Calculations with r2SCAN in GPAW gave the density of states near the Fermi level and work function listed here. The table holds 10 films with (110) faces that contain tungsten. The structures used here come from an earlier relaxation with PBEsol.

| crystal | crystal structure | film | DOS within 0.2 eV of the Fermi level (states/eV per atom) | work function (eV) |
|---|---|---|---|---|
| WMoSi2Ge2(110) | C2/m | 6.0 Å | 0.6 | 4.98 |
| TaW(110) | – | 9 Å, Ta at the surface | 0.6 | 4.84 |
| W(110) | bcc | 11.2 Å | 0.6 | 4.83 |
| Nb3WC4(110) | – | 13 Å, W at the surface | 0.4 | 4.69 |
| AgW2(110) | – | 13 Å, Ag at the surface | 0.6 | 4.47 |
| HfW(110) | CsCl type | 14.0 Å | 1.4 | 4.44 |
| TiW4(110) | C2/m | 8.4 Å | 0.8 | 4.40 |
| WSiGe(110) | I4mm | 11.5 Å | 0.6 | 4.29 |
| WSi2(110) | I4/mmm | 11.4 Å | 0.4 | 4.26 |
| Nb2WMo2(110) | C2/m | 8.5 Å | 0.8 | 4.16 |

WMoSi2Ge2(110) has the largest work function, at 4.98 eV. Nb2WMo2(110) has the smallest, at 4.16 eV. Sorting by density of states near the Fermi level gives no clear order in work function. The two look unrelated in this set.